We ran r2SCAN calculations in VASP for 19 point defects in crystals that contain zirconium and report their density of states near the Fermi level, maximum shift of a host atom and outward shift of the neighbours in the following table.

```
crystal    crystal structure                                               defect  DOS within 0.4 eV of the Fermi level (states/eV per atom)  max. shift of a host atom (Å)  mean outward shift of neighbours (Å)
ZrRuP                  P-62m  P vacancy (next to 6 Ru and 3 Zr), cell of 26 atoms                                                      0.425                            0.5                                 -0.04
ZrNbO4                 P-4m2                  Zr-on-Nb antisite, cell of 24 atoms                                                      0.408                            0.3                                  0.03
ZrNbF6                 Fm-3m                         Zr vacancy, cell of 31 atoms                                                      0.441                            0.2                                  0.22
ZrNbCN                   R3m                         Zr vacancy, cell of 27 atoms                                                      0.246                            0.2                                  0.06
Zr2CS               P6_3/mmc                    C-on-S antisite, cell of 32 atoms                                                      0.243                            0.2                                 -0.15
ZrTiCN                   R3m                          C vacancy, cell of 27 atoms                                                      0.304                            0.2                                  0.11
ZrTa5C6                P-3m1           Ta vacancy (site 2 of 3), cell of 35 atoms                                                      0.249                            0.1                                  0.05
Zr3TiN4                Pm-3m  N vacancy (next to 2 Ti and 4 Zr), cell of 31 atoms                                                      0.395                            0.1                                  0.05
ZrAl3                 I4/mmm    Zr-on-Al antisite (site 3 of 3), cell of 32 atoms                                                      0.294                            0.1                                  0.04
ZrCuSi2               P4/nmm                         Zr vacancy, cell of 31 atoms                                                      0.366                            0.1                                 -0.04
ZrHf3N4               P4/mmm                         Zr vacancy, cell of 31 atoms                                                      0.248                            0.1                                  0.05
Zr2SnC              P6_3/mmc                          C vacancy, cell of 31 atoms                                                      0.436                            0.1                                  0.08
ZrCuSiP               P4/nmm                         Zr vacancy, cell of 31 atoms                                                      0.263                            0.1                                 -0.03
Zr2Hf2CN3               R-3m                          C vacancy, cell of 31 atoms                                                      0.281                            0.1                                  0.06
ZrTaC2                  R-3m                  Ta-on-Zr antisite, cell of 28 atoms                                                      0.270                            0.1                                 -0.05
Zr2Fe                 I4/mcm                         Fe vacancy, cell of 23 atoms                                                      1.037                            0.1                                  0.03
ZrTa4C5                 R-3m            C vacancy (site 3 of 3), cell of 39 atoms                                                      0.293                            0.0                                  0.04
ZrN                rock salt                          N vacancy, cell of 31 atoms                                                      0.347                            0.0                                  0.01
Zr2Hf2C3N                R3m                    C-on-N antisite, cell of 32 atoms                                                      0.135                            0.0                                 -0.01
```

At the top of the range in outward shift of the neighbours sits the Zr vacancy in ZrNbF6 with 0.22 Å, and at the bottom the C-on-S antisite in Zr2CS with -0.15 Å. No clear tendency links the outward shift of the neighbours to the density of states near the Fermi level in this table.